Calculated effective hole mass and minimum direct gap for crystals of space group Cmc2_1 that contain oxygen

Below are effective hole mass and minimum direct gap of 8 crystals of space group Cmc2_1 that contain oxygen. None of the values is measured. They were computed in VASP with r2SCAN. The mean atomic mass column needs no calculation. The formula alone fixes it.

```
crystal    hole mass (mₑ)  mean atomic mass (u)  minimum direct gap (eV)
Ge2N2O              1.395                 37.85                    3.465
MgZnCd2O4           0.665                 47.31                    1.012
La2Ti2O7            3.800                 44.14                    3.450
MgZnCdO3            0.850                 41.68                    1.446
Si2N2O              2.384                 20.04                    5.632
NbBiO4              1.495                 60.98                    3.138
Li2SnO3             1.424                 30.10                    2.707
Zn2CdO3             0.389                 48.53                    0.662
```

The minimum direct gap and the effective hole mass tend to rise together. Crystals with a larger minimum direct gap mostly have a larger effective hole mass. Not every pair fits. For Ge2N2O, the minimum direct gap is 3.465 eV, larger than the 3.138 eV of NbBiO4. Its effective hole mass of 1.395 mₑ is smaller than the 1.495 mₑ of NbBiO4. Split the table by whether the crystals contain cadmium. The 3 that do average 0.635 mₑ in effective hole mass. The rest average 2.100 mₑ.